### Calculated density and mean nearest-neighbour distance of crystals that contain cobalt

For 16 crystals that contain cobalt, the density and mean nearest-neighbour distance were computed with LAK in VASP, and the results appear in the table. No calculation was needed for the mean atomic mass, which followed from each formula.

```
crystal,structure,density (g/cm³),mean nearest-neighbour distance (Å),mean atomic mass (u)
CoIr2Sn3,Cmmm,11.4,2.6946,133.25
Hf4CoIr3Sb4,P-43m,12.3,2.6886,153.05
NbCo2Pt,Heusler,11.5,2.6668,101.46
CoSn,P6/mmm,8.5,2.6288,88.82
CoNi2Pt,C2/m,12.1,2.5794,92.85
TiCoSb,half-Heusler,7.3,2.5647,76.19
AlCo,CsCl type,6.2,2.4661,42.96
MnCo2Si,Heusler,7.4,2.4486,50.22
AlCoCu,half-Heusler,5.8,2.4050,49.82
CoIr2RuSi8,P2/m,7.3,2.3582,64.09
CoNi2Si2Ge,Pm,7.0,2.3541,50.85
Co2Ni3Si10,I4/mmm,4.9,2.3121,38.32
MgCo6P4,P-6m2,6.6,2.2704,45.62
CoAgO2,R-3m,7.6,2.1128,49.70
ScCo3C,Pm-3m,6.9,2.0713,46.75
CoSbO3,P4mm,6.7,1.9627,45.74
```

The density ranged from 4.9 g/cm³ for Co2Ni3Si10 to 12.3 g/cm³ for Hf4CoIr3Sb4. Crystals with a higher density mostly had a higher mean atomic mass as well. Not every pair followed this tendency. CoAgO2 had the higher density (7.6 g/cm³ against 7.0 g/cm³ for CoNi2Si2Ge), yet its mean atomic mass was lower: 49.70 u against 50.85 u. At first sight CoNi2Si2Ge might have been expected to be the denser material, since its atoms were heavier. Each of them, however, occupied 12.041 Å³ against 10.902 Å³ in CoAgO2. With density equal to mean atomic mass over volume per atom, that tipped the balance toward CoAgO2. CoSbO3 and AlCoCu likewise went against the trend. With 6.7 g/cm³, CoSbO3 had a higher density than AlCoCu with 5.8 g/cm³, while the mean atomic mass of CoSbO3, 45.74 u, was lower than that of AlCoCu, 49.82 u. What made AlCoCu less dense than CoSbO3 was the space its atoms took up, 14.279 Å³ each compared with 11.379 Å³. Density is the mean atomic mass divided by the volume per atom, and the larger volume of AlCoCu outweighed the greater mass of its atoms. Among the 3 crystals that contain iridium, the density averaged 10.3 g/cm³, against 7.6 g/cm³ among the rest.